Results for crystals of space group Fm-3m: mean nearest-neighbour distance, elastic constant C44 and elastic constant C11

This step of the workflow collects the mean nearest-neighbour distance, elastic constant C44 and elastic constant C11 of 11 crystals of space group Fm-3m, each calculated with PBEsol using GPAW.

```
crystal    mean nearest-neighbour distance (Å)  C44 (GPa)  C11 (GPa)
CaMnF6                                  1.8650         10      161.1
Ba2ZnWO6                                2.1347         86      196.1
Ba2ZnTeO6                               2.1445         90      179.4
Ba2YNbO6                                2.2078         70      297.5
K2NaScF6                                2.2231         19       94.1
Cs2GaAgF6                               2.2257         16       69.7
Rb2KScF6                                2.2932          1       84.6
Cs2RuCl6                                2.6006          8       19.2
Cs2PtCl6                                2.6098          8       19.4
Li8I7Cl                                 2.8688         16       38.4
Cs2SnBr6                                2.8892          8       16.9
```

Across most of the table, the crystals with a larger mean nearest-neighbour distance are the ones with a lower elastic constant C11. One exception is Ba2YNbO6 compared with CaMnF6: its mean nearest-neighbour distance is larger, 2.2078 Å against 1.8650 Å, but its elastic constant C11 of 297.5 GPa is higher than the 161.1 GPa of CaMnF6.